For 6 crystals of space group Im-3m, we collect here the formation energy and volume per atom as obtained from PBE calculations carried out in VASP. The mean atomic mass simply reflects the formula of each crystal and is not a calculated result.

\begin{tabular}{lrrr}
\hline
crystal & mean atomic mass (u) & formation energy (eV/atom) & volume per atom (Å³) \\
\hline
Dy6Mg4Ni12Pd & 81.87 & -0.41 & 16.6 \\
Y6Fe4Pd13 & 93.06 & -0.59 & 18.7 \\
MnGa4 & 66.77 & -0.18 & 17.7 \\
Tm6Ni13Cu4 & 88.29 & -0.38 & 14.9 \\
Ga3In4Co3 & 84.52 & 0.00 & 18.2 \\
Dy4V6Os7 & 134.54 & 0.04 & 17.5 \\
\hline
\end{tabular}

The mean atomic mass does not follow the volume per atom in any recognizable way across these crystals. In terms of volume per atom, the table spans from Tm6Ni13Cu4, at 14.9 Å³, up to Y6Fe4Pd13, at 18.7 Å³.